## Calculated density of states near the Fermi level and Fermi velocity of crystals of space group P-4m2

The table below lists the density of states near the Fermi level and Fermi velocity of 16 crystals of space group P-4m2, calculated with PBE in FLEUR. Geometries come from an earlier relaxation with PBEsol.

```
crystal  DOS within 0.2 eV of the Fermi level (states/eV per atom)  mean Fermi velocity (×10⁵ m/s)
Si2GeC                                                       0.218                           5.084
Al2AsN                                                       0.246                           5.181
CdCuO2                                                       0.246                           4.787
SiPb3                                                        0.267                           6.274
ZrTaC2                                                       0.350                           5.659
TiTaC2                                                       0.353                           5.497
CdCoO2                                                       0.411                           1.674
TlNiSb2                                                      0.416                           4.603
TaNbC2                                                       0.416                           6.074
TaSiC2                                                       0.511                           4.137
TiAlN2                                                       0.555                           3.099
FeCoN2                                                       0.624                           3.330
NbSiC2                                                       0.644                           3.460
WSiC2                                                        0.680                           4.041
ZnCuO2                                                       0.910                           1.636
WSiGe2                                                       1.004                           3.027
```

For density of states near the Fermi level, the extremes are WSiGe2 with 1.004 states/eV per atom and Si2GeC with 0.218 states/eV per atom. Crystals with a higher density of states near the Fermi level mostly have a lower Fermi velocity. This does not hold for TaNbC2 and CdCuO2. The density of states near the Fermi level of TaNbC2 is higher (0.416 states/eV per atom against 0.246 states/eV per atom), while its Fermi velocity is higher (6.074 ×10⁵ m/s against 4.787 ×10⁵ m/s). With almost equal density of states near the Fermi level, 0.411 states/eV per atom for CdCoO2 and 0.416 states/eV per atom for TaNbC2, the two differ clearly in Fermi velocity: 1.674 ×10⁵ m/s against 6.074 ×10⁵ m/s.